**Calculated values of ionisation energy, band gap and electron affinity across films that contain sulfur**

This table summarises the ionisation energy, band gap and electron affinity of 14 films that contain sulfur. Each value comes from a PBE+D3(BJ) calculation run in CP2K. The crystal structures were relaxed beforehand with PBEsol.

```
crystal	crystal structure	film	ionisation energy (eV)	band gap (eV)	electron affinity (eV)
In2S3(0001)	R-3c	11.7 Å	6.9	0.90	5.97
Mg3Se2S(100)	I-4m2	4.1 Å	6.2	3.28	2.90
Zn3HgS4(11-20)	P3m1	3.9 Å	6.2	2.56	3.61
LiGaS2(100)	Pna2_1	9.8 Å	6.1	2.45	3.64
CdZnS2(11-20)	R3m	3.9 Å	6.1	2.44	3.61
AgGaS2(110)	I-42d	10.0 Å	6.0	1.74	4.23
Cd2HgSeS2(11-20)	P3m1	8.4 Å	5.7	1.28	4.43
MgS(110)	rock salt	7.3 Å	5.4	1.66	3.77
Zn3TeSeS(11-20)	P3m1	8.1 Å	5.4	2.00	3.40
AgBi2S3Br(010)	P2_1/m	10.0 Å	5.3	1.12	4.20
CdPbS2(10-10)	R-3m	4.6 Å	5.2	1.41	3.75
CuSbS2(100)	Pnma	12.0 Å	5.0	0.28	4.74
CuAsS(010)	Pnma	5.6 Å	4.9	0.90	4.04
ZnSiCS(11-20)	R3m	6.6 Å	4.9	1.12	3.75
```

Sorting the table by electron affinity shows the band gap generally decreasing, with some exceptions. AgGaS2(110) and ZnSiCS(11-20) go against this tendency. AgGaS2(110) has the larger electron affinity (4.23 eV against 3.75 eV), yet its band gap is larger (1.74 eV against 1.12 eV). In terms of electron affinity, the extremes are In2S3(0001) (5.97 eV) and Mg3Se2S(100) (2.90 eV).